Current results on formation energies for crystals of three elements

I have now computed formation energies for 12 crystals of three elements with PBE, running VASP 6.6.1, and the results are collected in the following table. The mean atomic mass column is taken from the formulas and not from any of the runs.

```
crystal,mean atomic mass (u),formation energy (eV/atom)
NbGaO4 (Cmmm),37.77,-2.307
CrMoN2 (Pmm2),43.99,-0.395
LaMn4Al8 (I4/mmm),44.19,-0.313
CrAs2P2 (P2_1/c),52.76,-0.089
V6FeNi6 (R-3m),54.90,-0.122
Hf3Ti5N8 (P4mm),55.43,-1.726
Y5Co4Si6 (Immm),56.58,-0.728
AlFe2Cu5 (Pbam),57.05,0.043
LaOs4P12 (Im-3),74.80,-0.640
V2W5N7 (Amm2),79.94,-0.426
Ni3Pt3Si2 (Pmmm),102.19,-0.429
Tm2In16Co7 (Cmmm),103.50,-0.045
```

Of the crystals in the table, AlFe2Cu5 has the highest formation energy (0.043 eV/atom) and NbGaO4 the lowest formation energy (-2.307 eV/atom). I looked for a trend between formation energy and mean atomic mass but found none that is clear in these data.